Calculated density and volume per atom for crystals of space group C2/m

The table gives density and volume per atom for 8 crystals of space group C2/m, calculated with PBEsol in VASP 6.6.1.

| crystal | density (g/cm³) | volume per atom (Å³) |
|---|---|---|
| Mo2H | 9.7 | 11.03 |
| Cu | 9.3 | 11.36 |
| Ni3Sn4 | 8.8 | 17.46 |
| V2H | 6.1 | 9.30 |
| La2Y4O9 | 6.1 | 14.16 |
| Al3Cu2 | 4.7 | 14.55 |
| CrBr2 | 4.3 | 27.13 |
| HgC2S2N2 | 3.8 | 19.97 |

Crystals with a larger volume per atom mostly have a lower density. An exception is Cu. Its volume per atom, 11.36 Å³, is larger than that of V2H, 9.30 Å³, but its density, 9.3 g/cm³, is higher than the 6.1 g/cm³ of V2H. The mean atomic mass of Cu, 64 u, exceeds that of V2H, 34 u, enough to make Cu the denser of the two although its volume per atom is larger. The highest density is that of Mo2H, at 9.7 g/cm³, and the lowest is that of HgC2S2N2, at 3.8 g/cm³.